## Work function and density of states near the Fermi level of films with (010) faces

The values in the table are computed ones: the work function and density of states near the Fermi level of 10 films with (010) faces, from PW91 runs in SIESTA 5.4.2.

```
crystal          crystal structure                    film  work function (eV)  DOS within 0.2 eV of the Fermi level (states/eV per atom)
CoAuSi2(010)                Pmn2_1                  16.4 Å                 4.6                                                       0.39
PtIrSi2(010)                P2_1/m                   7.1 Å                 4.7                                                       0.46
Ti2Si2GeC(010)                   –   8 Å, C at the surface                 3.9                                                       0.49
TiSiGe(010)                      –  8 Å, Ge at the surface                 4.3                                                       0.58
YPt(010)                      Pnma                   4.5 Å                 3.2                                                       0.60
Ti2Si2GeSn(010)                  –  8 Å, Sn at the surface                 4.2                                                       0.64
Ti2TaSi2Ge(010)                  –  8 Å, Ta at the surface                 3.2                                                       0.73
V3Ga(010)                     Cmmm                   4.2 Å                 4.2                                                       1.11
AlMo3(010)                    Immm                   4.4 Å                 4.5                                                       1.17
RuWO4(010)                    Cmmm                   3.4 Å                 5.7                                                       1.22
```

In this table the work function and the density of states near the Fermi level show no clear relation to each other.